# Fermi velocity, bulk modulus and elastic constant C33 of crystals of space group P-3m1 that contain tin

I calculated the Fermi velocity, bulk modulus and elastic constant C33 of 9 crystals of space group P-3m1 that contain tin with PBE, using the unnamed code, and the table lists the results.

```
crystal  mean Fermi velocity (×10⁵ m/s)  bulk modulus (GPa)  C33 (GPa)
AuPtSn2                            7.28                94.1     159.44
AuRhSn2                            7.79               103.0     204.16
NiPtSn2                            8.04               117.4     220.85
ZnNiSn2                            8.44                72.5     133.19
AgPtSn2                            8.44                78.6     121.68
PdPtSn2                            8.51               113.1     202.86
CuPtSn2                            8.80                94.8     167.16
InAuSn2                            9.05                39.5      39.01
CuAuSn2                           11.18                76.1     141.33
```

A higher elastic constant C33 mostly goes with a higher bulk modulus in this table. The tendency does not hold for AuRhSn2 and PdPtSn2: with 204.16 GPa the elastic constant C33 of AuRhSn2 is higher than the 202.86 GPa of PdPtSn2, while the bulk modulus of AuRhSn2, 103.0 GPa, is lower than that of PdPtSn2, 113.1 GPa. The bulk modulus ranges from 39.5 GPa for InAuSn2 to 117.4 GPa for NiPtSn2. Averaged over the 5 crystals that contain platinum, the bulk modulus comes to 99.6 GPa, against 72.8 GPa for the rest.